**Summary of maximum atomic spin moments for crystals of two elements**

Below are 10 crystals of two elements. Their maximum atomic spin moments were calculated using PBE as implemented in FLEUR. The geometries used here come from an earlier relaxation with LDA. Note on the columns: the mean atomic mass is taken from the formula, not calculated.

\begin{tabular}{lrrr}
\hline
crystal & structure & mean atomic mass (u) & max. spin moment of an atom (μB) \\
\hline
CoRh & R-3m & 81 & 1.64 \\
SmTe & P6\_3/mmc & 139 & 5.77 \\
EuGe2 & P6/mmm & 99 & 6.65 \\
MnTe & NiAs type & 91 & 2.05 \\
MnPd3 & Cu3Au type & 94 & 3.69 \\
Co4Cu & Immm & 60 & 1.62 \\
SmTe & rock salt & 139 & 5.72 \\
SmBi & rock salt & 180 & 5.48 \\
DyAs & rock salt & 119 & 4.85 \\
Co3Cu2 & Immm & 61 & 1.59 \\
\hline
\end{tabular}

Of these crystals, EuGe2 has the largest maximum atomic spin moment, at 6.65 μB, whilst Co3Cu2 has the smallest maximum atomic spin moment, at 1.59 μB. The mean atomic mass generally follows the maximum atomic spin moment: where one is larger, the other is usually higher. One exception is EuGe2, whose maximum atomic spin moment of 6.65 μB is larger than the 5.48 μB of SmBi, whilst its mean atomic mass, 99 u, is lower than 180 u. Averaged over the 3 crystals that contain cobalt, the maximum atomic spin moment is 1.62 μB. For the others it is 4.89 μB.